# Calculated Fermi velocity, density and lattice parameter a of crystals of the CsCl type

This memo collects calculated Fermi velocity, density and lattice parameter a for 6 crystals of the CsCl type. The calculations were run with LDA in GPAW. The mean atomic mass in the table is not a result of the calculations. It follows directly from the formula.

| crystal | mean atomic mass (u) | mean Fermi velocity (×10⁵ m/s) | density (g/cm³) | a (Å) |
|---|---|---|---|---|
| MgHg | 112.45 | 14.085 | 9.55 | 3.395 |
| GaAg | 88.80 | 11.400 | 9.10 | 3.188 |
| PtSn | 156.90 | 7.546 | 14.55 | 3.296 |
| YHg | 144.75 | 3.462 | 10.07 | 3.628 |
| YCd | 100.66 | 2.791 | 6.94 | 3.639 |
| YZn | 77.14 | 2.783 | 6.13 | 3.471 |

The lattice parameter a and the Fermi velocity mostly move in opposite directions. A crystal with a larger lattice parameter a usually has a lower Fermi velocity. Comparing MgHg with GaAg shows an exception. The lattice parameter a of MgHg is larger (3.395 Å against 3.188 Å), while its Fermi velocity is higher (14.085 ×10⁵ m/s against 11.400 ×10⁵ m/s). Of the crystals in the table, 3 contain yttrium. Their mean lattice parameter a is 3.579 Å, while the remaining crystals average 3.293 Å. The series YZn 3.471 Å, YCd 3.639 Å, YHg 3.628 Å differs only in one element, taken further down the same group each time. The lattice parameter a does not follow one direction throughout. The lattice parameter a ranges from 3.188 Å for GaAg to 3.639 Å for YCd.

The densities here are likely slightly too high, since LDA usually gives volumes a little smaller than measured.